# Films with (11-20) faces that contain nitrogen: minimum direct gap and surface energy

The table below lists the minimum direct gap and surface energy of 9 films with (11-20) faces that contain nitrogen, as calculated with PBEsol in SIESTA 5.4.2.

```
crystal          crystal structure    film  minimum direct gap (eV)  surface energy (J/m²)
InN(11-20)                wurtzite   9.0 Å                      0.5                    1.4
ScGaN2(11-20)                 P3m1   8.4 Å                      1.9                    1.5
Ca2NCl(11-20)                P-3m1   5.4 Å                      0.8                    1.1
AlGaAsN(11-20)                P3m1   7.1 Å                      0.6                    0.2
ScInN2(11-20)                 R-3m   6.5 Å                      0.4                    2.2
InAlN2(11-20)                 P3m1   6.6 Å                      1.3                    1.6
Li3N(11-20)                 P6/mmm  12.6 Å                      1.0                    1.0
Ga2PN(11-20)                   R3m   7.0 Å                      1.1                    0.6
In4As2PN(11-20)                R3m  10.2 Å                      0.4                    0.4
```

Of the crystals listed, ScInN2(11-20) has the highest surface energy, at 2.2 J/m², and AlGaAsN(11-20) the lowest surface energy, at 0.2 J/m². No clear relation between the surface energy and the minimum direct gap is evident in this table.